Calculated Debye temperature and elastic constant C44 of crystals of space group P3m1

We report the Debye temperature and elastic constant C44 of 10 crystals of space group P3m1. Every value results from a calculation with PET-OMAD-S in UPET.

| crystal | elastic Debye temperature (K) | C44 (GPa) |
|---|---|---|
| Ag2ICl | 93.9 | 3 |
| MgZnBeTe3 | 223.5 | 16 |
| Zn2Cd2TeS3 | 222.4 | 16 |
| BeCd2TeSe2 | 212.0 | 17 |
| Al3In3PN5 | 306.5 | 18 |
| GeSn2Se2S | 213.7 | 30 |
| MgZnO2 | 453.8 | 40 |
| HfSiGeC | 331.9 | 44 |
| Ga3In2AsN6 | 380.6 | 51 |
| Al2GaIn3N6 | 480.4 | 54 |

A higher elastic constant C44 mostly goes with a higher Debye temperature in this set. One exception is GeSn2Se2S: its elastic constant C44 is higher than that of MgZnBeTe3 (30 GPa against 16 GPa), yet its Debye temperature is lower (213.7 K against 223.5 K). With 480.4 K, Al2GaIn3N6 reaches the highest Debye temperature of the set. Ag2ICl marks the other end with 93.9 K. Whether all of these crystals can be prepared remains open from such calculations, since some exist only on paper.